# Calculated effective hole mass and c-axis lattice thermal conductivity at 300 K for crystals that contain phosphorus

The table lists the effective hole mass and c-axis lattice thermal conductivity at 300 K of 6 crystals that contain phosphorus, all calculated with PBEsol in VASP.

| crystal | structure | hole mass (mₑ) | c-axis lattice thermal conductivity at 300 K (W/(m K)) |
|---|---|---|---|
| B3SbAsP | P3m1 | 0.27 | 86 |
| Al2AsP | P-4m2 | 0.29 | 47 |
| InSiP | R3m | 0.21 | 26 |
| BPSe4 | I-4 | 0.37 | 7 |
| LiBeP | P4/nmm | 0.35 | 6 |
| Ca2PBr | R-3m | 0.66 | 2 |

On the whole, the c-axis lattice thermal conductivity at 300 K is lower where the effective hole mass is larger. A departure from this is found for B3SbAsP and InSiP. Although the effective hole mass of B3SbAsP is larger (0.27 mₑ versus 0.21 mₑ), its c-axis lattice thermal conductivity at 300 K is higher (86 W/(m K) versus 26 W/(m K)).